Fermi velocity and density of states near the Fermi level across a set of crystals of space group P4/mmm

In VASP 6.6.1, with r2SCAN+rVV10, the Fermi velocity and density of states near the Fermi level were calculated for 9 crystals of space group P4/mmm, and the table reports the results. The crystal structures had been relaxed with r2SCAN before these calculations. It remains open from calculations of this kind whether all these crystals can be made, since some exist only on paper.

```json
[
  {"crystal": "TaVCN", "mean Fermi velocity (×10⁵ m/s)": 5.317, "DOS within 0.2 eV of the Fermi level (states/eV per atom)": 0.533},
  {"crystal": "ZrTaSi2", "mean Fermi velocity (×10⁵ m/s)": 5.008, "DOS within 0.2 eV of the Fermi level (states/eV per atom)": 0.483},
  {"crystal": "ZrTaC2", "mean Fermi velocity (×10⁵ m/s)": 8.010, "DOS within 0.2 eV of the Fermi level (states/eV per atom)": 0.268},
  {"crystal": "HfTiCN", "mean Fermi velocity (×10⁵ m/s)": 7.120, "DOS within 0.2 eV of the Fermi level (states/eV per atom)": 0.276},
  {"crystal": "NbRh", "mean Fermi velocity (×10⁵ m/s)": 6.303, "DOS within 0.2 eV of the Fermi level (states/eV per atom)": 0.786},
  {"crystal": "ZnRu2Ge", "mean Fermi velocity (×10⁵ m/s)": 3.785, "DOS within 0.2 eV of the Fermi level (states/eV per atom)": 0.974},
  {"crystal": "ZrTiCN", "mean Fermi velocity (×10⁵ m/s)": 6.433, "DOS within 0.2 eV of the Fermi level (states/eV per atom)": 0.315},
  {"crystal": "TaNbCN", "mean Fermi velocity (×10⁵ m/s)": 8.543, "DOS within 0.2 eV of the Fermi level (states/eV per atom)": 0.392},
  {"crystal": "TiTaRu2", "mean Fermi velocity (×10⁵ m/s)": 3.011, "DOS within 0.2 eV of the Fermi level (states/eV per atom)": 0.860}
]
```

Where the density of states near the Fermi level is higher, the Fermi velocity is usually lower. With a density of states near the Fermi level of 0.786 states/eV per atom, NbRh exceeds ZrTaSi2 (0.483 states/eV per atom) in this respect, yet the Fermi velocity of NbRh, 6.303 ×10⁵ m/s, is higher than that of ZrTaSi2, 5.008 ×10⁵ m/s. At 0.974 states/eV per atom, the density of states near the Fermi level of ZnRu2Ge is the highest in the set. That of ZrTaC2, 0.268 states/eV per atom, is the lowest. Averaged over the 5 crystals that contain carbon, the density of states near the Fermi level comes to 0.357 states/eV per atom. For the others the mean is 0.776 states/eV per atom.